# Calculated defect formation energy and gap between filled and empty levels for point defects in crystals that contain sulfur

Each row is one of 20 point defects in crystals that contain sulfur, with its calculated defect formation energy and gap between filled and empty levels. The method was PBE, and the program was GPAW.

```
crystal      crystal structure                                                                       defect  defect formation energy (eV)  gap between filled and empty levels (eV)
SnS2                     Fd-3m                                                  S vacancy, cell of 23 atoms                          1.37                                     0.496
Zn4CdSeS4                  R3m                            Cd-on-Zn antisite (site 3 of 4), cell of 30 atoms                          0.34                                     0.705
SiGeS4                     I-4                                            Si interstitial, cell of 31 atoms                          1.94                                     1.135
Sn4Pb2Se3S3                 Pm                             S-on-Sn antisite (site 4 of 4), cell of 24 atoms                          2.19                                     0.000
Zn2BeTeS2                 Imm2                            Te-on-S antisite (next to 4 Zn), cell of 30 atoms                          1.04                                     1.455
Ge4SnTe4S                   Cm                                   Te vacancy (site 1 of 4), cell of 29 atoms                          1.91                                     0.021
Zn2SeS                   P-4m2          Se vacancy, −1% biaxial strain in the (001) plane, cell of 31 atoms                          3.26                                     1.705
Mg2SeS                    R-3m                                           Se-on-S antisite, cell of 28 atoms                          0.42                                     1.958
BaPbSeS                    R3m                                            Pb interstitial, cell of 29 atoms                          2.28                                     0.600
ScAlCS                    Pmm2                                                  S vacancy, cell of 31 atoms                          4.00                                     0.062
In5CuSe4S4                Cmm2                          S vacancy (next to 1 Cu and 2 In), cell of 27 atoms                          1.72                                     0.000
MgCdSeS                    R3m                                             H interstitial, cell of 29 atoms                          1.82                                     0.000
NaCrSeS                    R3m                                                  S vacancy, cell of 27 atoms                          3.15                                     0.000
ZnCd2Se2S                 Imm2                                                 Zn vacancy, cell of 29 atoms                          3.48                                     0.000
Sn2SeS3                   Ima2                                            Se interstitial, cell of 25 atoms                          1.35                                     0.155
OsS2                      Pa-3                                           S-on-Os antisite, cell of 24 atoms                          3.34                                     0.000
NaBiS2                    R-3m                                                 Na vacancy, cell of 27 atoms                          2.97                                     0.000
Li2S                      Immm  Li-on-S antisite, +3.6% biaxial strain in the (110) plane, cell of 24 atoms                          2.31                                     0.000
MgZn3S4                   P3m1                                    S vacancy (site 1 of 4), cell of 31 atoms                          3.77                                     1.834
MgGeSeS                    R3m                                                  S vacancy, cell of 27 atoms                          2.57                                     0.984
```

Gap between filled and empty levels and defect formation energy show no clear relation in this table. The highest defect formation energy belongs to the S vacancy in ScAlCS (4.00 eV), and the lowest defect formation energy to the Cd-on-Zn antisite in Zn4CdSeS4 (0.34 eV).